### Calculated volume per atom and density of crystals that contain niobium

For 12 crystals that contain niobium, volume per atom and density were calculated with VASP at the PBE level, and the results are collected below. Only the mean atomic mass does not come from the calculations, since it follows directly from the formula.

```
crystal   structure  volume per atom (Å³)  density (g/cm³)  mean atomic mass (u)
NbW2         I4/mmm                  16.7           15.258                153.53
Nb8H          I-4m2                  16.8            8.169                 82.70
Nb2Sb3        P-3m1                  23.6            7.758                110.22
NbAs           I4mm                  18.4            7.592                 83.91
La2NbO3        R-3m                  15.9            7.295                 69.79
NbSn2      fluorite                  25.6            7.128                110.11
NbMo2Te6      P-3m1                  28.0            6.929                116.71
SmNb         P6/mmm                  31.0            6.522                121.63
KNb3O        P4/mmm                  18.0            6.162                 66.76
NbSe2I       P6/mmm                  32.9            4.771                 94.44
Rb2NbSb2     I4/mmm                  36.1            4.664                101.47
NbSnSe4        P4mm                  33.2            4.396                 87.92
```

Among these crystals, NbW2 has the highest density (15.258 g/cm³) and NbSnSe4 the lowest (4.396 g/cm³). With some exceptions, the crystals whose density is higher show a smaller volume per atom. The trend does not hold for NbSn2 and KNb3O. Although NbSn2 has the higher density (7.128 g/cm³ against 6.162 g/cm³), its volume per atom is larger: 25.6 Å³ against 18.0 Å³. Mean atomic mass decides the comparison here: 110.11 u for NbSn2 against 66.76 u for KNb3O. Density is that mass divided by the volume per atom, so NbSn2 ends up denser even though its volume per atom is larger. One more exception appears for Nb8H and La2NbO3. Even though Nb8H has the higher density, 8.169 g/cm³ versus 7.295 g/cm³ for La2NbO3, the volume per atom of Nb8H is larger, with 16.8 Å³ versus 15.9 Å³. Despite a larger volume per atom, Nb8H is denser than La2NbO3. Its atoms weigh 82.70 u on average, those of La2NbO3 only 69.79 u, and with density being mean atomic mass over volume per atom, this explains the result.